The table lists the mean nearest-neighbour distance and density of 13 crystals of space group Im-3m that contain germanium, calculated with PBEsol in VASP 6.6.1. Values of the mean atomic mass were taken from the formula of each crystal rather than from the calculations.

| crystal | mean nearest-neighbour distance (Å) | density (g/cm³) | mean atomic mass (u) |
|---|---|---|---|
| Co4Si3Ge | 2.414 | 7.53 | 49.08 |
| Ti4Co7Ge6 | 2.435 | 7.99 | 61.16 |
| Nb4Co7Ge6 | 2.460 | 9.08 | 71.76 |
| Co4SiGe3 | 2.469 | 8.63 | 60.21 |
| Hf4Co7Ge6 | 2.479 | 11.19 | 91.90 |
| Zn3Ni12Ge | 2.485 | 9.23 | 60.82 |
| ZnNi12Ge3 | 2.488 | 9.36 | 61.72 |
| Zr4Co7Ge6 | 2.490 | 8.54 | 71.37 |
| Hf4Ni7Ge6 | 2.509 | 10.89 | 91.80 |
| Ir3Ge7 | 2.528 | 11.02 | 108.51 |
| Zr4Pt7Ge6 | 2.660 | 12.74 | 127.43 |
| GeAs3 | 2.686 | 6.37 | 74.35 |
| Cs4GePb3Br12 | 3.089 | 4.70 | 109.24 |

A higher mean atomic mass was, as a rule, accompanied by a larger mean nearest-neighbour distance. One deviation concerned Nb4Co7Ge6 and Zn3Ni12Ge. Although Nb4Co7Ge6 had the higher mean atomic mass, with 71.76 u against 60.82 u, its mean nearest-neighbour distance (2.460 Å) was smaller than that of Zn3Ni12Ge (2.485 Å). Of the crystals listed, Cs4GePb3Br12 had the largest mean nearest-neighbour distance (3.089 Å) and Co4Si3Ge the smallest (2.414 Å).